**Mean nearest-neighbour distance and ionisation energy for a set of sheets that contain tin**

For 11 sheets that contain tin, the mean nearest-neighbour distance and ionisation energy were calculated with PBE+D3(BJ) using VASP 6.6.1. The results are given in the table.

| crystal | form | mean nearest-neighbour distance (Å) | ionisation energy (eV) |
|---|---|---|---|
| Sn3Se4S2 | 2 layers | 2.6543 | 6.0 |
| GeSnC2 | single layer | 1.9267 | 4.7 |
| HgSnSe2 | 3 layers | 2.6482 | 5.4 |
| Zr2HfSnS8 | 2 layers | 2.5414 | 6.4 |
| TiSn3Se8 | 2 layers | 2.6254 | 5.9 |
| HfSnSe4 | single layer | 2.6907 | 5.8 |
| GeSn3C4 | single layer | 1.9745 | 4.6 |
| SnO2 | 2 layers | 2.1182 | 8.3 |
| SnS2 | 2 layers | 2.5827 | 6.7 |
| TiSn2S6 | 2 layers | 2.4986 | 6.4 |
| ZrSnS4 | 2 layers | 2.5566 | 6.5 |

With 8.3 eV, the ionisation energy of SnO2 is the highest in the set. With 4.6 eV, that of GeSn3C4 is the lowest. No clear relation between the ionisation energy and the mean nearest-neighbour distance is apparent in this table.